Point defects in crystals that contain nitrogen and their calculated substitution energy and maximum gap near the Fermi level

We collect here the substitution energy and maximum gap near the Fermi level of 12 point defects in crystals that contain nitrogen. Each value was computed with PBE using ABINIT.

| crystal | crystal structure | defect | substitution energy (eV) | max. gap near the Fermi level (eV) |
|---|---|---|---|---|
| BN | wurtzite | Al-doped, cell of 48 atoms | 2.2 | 5.181 |
| Si2N2O | Cmc2_1 | C-doped, cell of 30 atoms | 3.5 | 3.459 |
| AlGa4B3N8 | Pmm2 | Ge-doped, cell of 32 atoms | 2.6 | 2.567 |
| ScInN2 | R-3m | Al-doped, cell of 28 atoms | 2.1 | 1.798 |
| Sc2AlInN4 | C2/m | Sr-doped, cell of 32 atoms | 4.7 | 1.728 |
| Al3InN4 | P3m1 | Zn-doped, cell of 32 atoms | 0.2 | 1.671 |
| Hf3N4 | I-43d | C-doped, cell of 28 atoms | 3.2 | 0.869 |
| Y6ScInN8 | C2/m | Zr-doped, cell of 32 atoms | -0.4 | 0.502 |
| Sc2InN3 | I4/mmm | C-doped, cell of 30 atoms | 3.2 | 0.298 |
| AlGaPN | R3m | Sn-doped, cell of 28 atoms | 0.8 | 0.296 |
| Al2PN | P3m1 | Ge-doped, cell of 36 atoms | 2.2 | 0.277 |
| Al2Ga2P3N | C2 | Si-doped, cell of 32 atoms | 2.7 | 0.216 |

Across the table, the substitution energy is highest for Sr-doped Sc2AlInN4 and lowest for Zr-doped Y6ScInN8. The two values are 4.7 eV and -0.4 eV. No systematic trend links the maximum gap near the Fermi level to the substitution energy in this set. With 0.298 eV and 0.296 eV, the maximum gaps near the Fermi level of C-doped Sc2InN3 and Sn-doped AlGaPN are close. Their substitution energies of 3.2 eV and 0.8 eV are not.